Computed band gap, ionisation energy and electron affinity for a set of sheets that contain hafnium

For 8 sheets that contain hafnium, the band gap, ionisation energy and electron affinity were calculated with PBE in VASP, and the table gathers the results. Before these calculations, the crystal structures were relaxed with PBEsol.

| crystal | band gap (eV) | ionisation energy (eV) | electron affinity (eV) |
|---|---|---|---|
| Hf2Se3S | 0.546 | 5.6 | 5.03 |
| Hf3SeS5 | 1.064 | 6.1 | 5.07 |
| HfS2 | 1.195 | 6.3 | 5.11 |
| HfSe2 | 0.495 | 5.4 | 4.94 |
| Hf4SeS7 | 1.008 | 6.1 | 5.14 |
| Zr2HfSeS5 | 0.973 | 6.2 | 5.19 |
| ZrHfSe3S | 0.421 | 5.6 | 5.17 |
| Hf4Se3S5 | 0.690 | 5.8 | 5.14 |

Of all the crystals listed, HfS2 has the highest ionisation energy (6.3 eV) and HfSe2 the lowest ionisation energy (5.4 eV). Sorting the table by band gap reveals a broad trend: crystals with a larger band gap mostly have a higher ionisation energy too. One pair that goes against it is Hf3SeS5 and Zr2HfSeS5. Although Hf3SeS5 has the larger band gap, 1.064 eV compared with 0.973 eV, its ionisation energy of 6.1 eV is lower than the 6.2 eV of Zr2HfSeS5.